The table lists the formation energy, lattice parameter a and density of 8 crystals of space group P3m1 that contain palladium, calculated with r2SCAN in VASP 6.6.1. Mean atomic masses are derived from the formulae and do not result from the calculations.

\begin{tabular}{lrrrr}
\hline
crystal & formation energy (eV/atom) & a (Å) & density (g/cm³) & mean atomic mass (u) \\
\hline
PdPtPI & -0.11 & 3.65 & 9.479 & 114.84 \\
PdPtAsI & -0.11 & 3.83 & 9.810 & 125.83 \\
PdPtBiI & -0.15 & 4.35 & 11.222 & 159.34 \\
Pd3Pt2Si3Ge2 & -0.19 & 3.69 & 9.234 & 93.89 \\
PdPtSbI & -0.20 & 4.11 & 9.903 & 137.54 \\
In3Ni2Cu3Pd4 & -0.21 & 4.36 & 10.150 & 89.85 \\
AuPdSnBi & -0.24 & 4.32 & 11.493 & 157.77 \\
AgPd2Sn2 & -0.36 & 4.45 & 9.539 & 111.63 \\
\hline
\end{tabular}

The lattice parameter a of AgPd2Sn2, 4.45 Å, is the maximum of the set. The minimum, 3.65 Å, belongs to PdPtPI. In most cases the formation energy is lower where the lattice parameter a is larger. For PdPtBiI and PdPtSbI the trend does not hold: PdPtBiI has the larger lattice parameter a (4.35 Å, 4.11 Å for PdPtSbI), and its formation energy of -0.15 eV/atom is higher than the -0.20 eV/atom of PdPtSbI. The lattice parameter a averages 3.93 Å over the 5 entries that contain platinum and 4.38 Å over all other entries. The lattice parameter a increases steadily in the series PdPtPI 3.65 Å, PdPtAsI 3.83 Å, PdPtSbI 4.11 Å, PdPtBiI 4.35 Å.